For 10 films with (0001) faces, the band gap, surface energy, mean nearest-neighbour distance and electron affinity were calculated with r2SCAN, using the unnamed code, and are listed in the table.

| crystal | crystal structure | film | band gap (eV) | surface energy (J/m²) | mean nearest-neighbour distance (Å) | electron affinity (eV) |
|---|---|---|---|---|---|---|
| Rb3As(0001) | P6_3/mmc | 21.8 Å | 0.225 | 0.196 | 3.5460 | 1.7 |
| TiCoO3(0001) | R-3 | 9.3 Å | 1.056 | 0.953 | 1.8899 | 3.5 |
| Si3As3N(0001) | P6_3/m | 9.6 Å | 1.360 | 0.134 | 2.0410 | 4.1 |
| In2O3(0001) | R-3c | 4.8 Å | 1.662 | 1.388 | 2.0261 | 4.0 |
| SnO2(0001) | P3_221 | 8.4 Å | 2.370 | 0.593 | 1.9478 | 5.3 |
| Sc2O3(0001) | R-3c | 4.8 Å | 2.995 | 1.663 | 1.9481 | 1.1 |
| GeO2(0001) | P3_221 | 7.6 Å | 3.499 | 1.047 | 1.7485 | 5.1 |
| TiZnO3(0001) | R-3 | 9.2 Å | 3.606 | 0.728 | 1.8863 | 3.0 |
| MgTiO3(0001) | R-3 | 18.5 Å | 4.026 | 1.209 | 1.8936 | 2.0 |
| SiO2(0001) | P3_221 | 10.9 Å | 4.487 | 2.570 | 1.5880 | 4.2 |

Among these crystals, SiO2(0001) has the largest band gap (4.487 eV) and Rb3As(0001) the smallest (0.225 eV). Crystals with a larger mean nearest-neighbour distance tend to have a smaller band gap. For Sc2O3(0001) and TiCoO3(0001), the relation is reversed. The mean nearest-neighbour distance of Sc2O3(0001) is larger (1.9481 Å against 1.8899 Å), but its band gap is larger (2.995 eV against 1.056 eV). MgTiO3(0001) and GeO2(0001) likewise depart from the pattern. The mean nearest-neighbour distance is larger for MgTiO3(0001) (1.8936 Å) than for GeO2(0001) (1.7485 Å), whereas the band gap is larger for MgTiO3(0001) (4.026 eV) than for GeO2(0001) (3.499 eV). A similar mean nearest-neighbour distance does not mean a similar band gap. For TiCoO3(0001) and MgTiO3(0001), the mean nearest-neighbour distance is 1.8899 Å and 1.8936 Å, while the band gap is 1.056 eV and 4.026 eV.